Crystals of space group Cmmm, density of states near the Fermi level, degree of spin polarisation near the Fermi level and maximum atomic spin moment

Below are density of states near the Fermi level, degree of spin polarisation near the Fermi level and maximum atomic spin moment for 13 crystals of space group Cmmm. The values were computed with WC, using FLEUR. Structures: relaxed with PBEsol prior to these calculations. Unlike the other values, the mean atomic mass is not computed. It is derived from the formula.

| crystal | DOS within 0.2 eV of the Fermi level (states/eV per atom) | degree of spin polarisation (%) | max. spin moment of an atom (μB) | mean atomic mass (u) |
|---|---|---|---|---|
| MnCo2Pt5 | 1.026 | 1 | 3.4 | 143.53 |
| Fe3Ni | 1.146 | 4 | 2.4 | 56.56 |
| MnPd5 | 1.169 | 15 | 3.8 | 97.84 |
| Fe7Ni | 1.011 | 20 | 2.3 | 56.20 |
| MnPt7 | 1.211 | 22 | 3.6 | 177.56 |
| MnPt5 | 1.052 | 23 | 3.7 | 171.72 |
| Fe2Ni2Pt3Rh | 0.815 | 27 | 3.1 | 114.65 |
| MnCo2Ni5 | 1.179 | 34 | 2.7 | 58.28 |
| CoCu3 | 0.685 | 48 | 1.3 | 62.39 |
| Mn3Zn2Au | 0.856 | 57 | 3.3 | 82.09 |
| FeCo | 0.892 | 60 | 2.6 | 57.39 |
| NbVO4 | 0.543 | 83 | 1.4 | 34.64 |
| TaVO4 | 0.536 | 88 | 1.5 | 49.31 |

Degree of spin polarisation near the Fermi level and density of states near the Fermi level tend to move in opposite directions: where degree of spin polarisation near the Fermi level is higher, density of states near the Fermi level is mostly lower. MnPt7 and MnCo2Pt5 depart from this. The degree of spin polarisation near the Fermi level of MnPt7 is higher (22 % against 1 %), but its density of states near the Fermi level is higher (1.211 states/eV per atom against 1.026 states/eV per atom). Degree of spin polarisation near the Fermi level: maximum 88 % (TaVO4), minimum 1 % (MnCo2Pt5).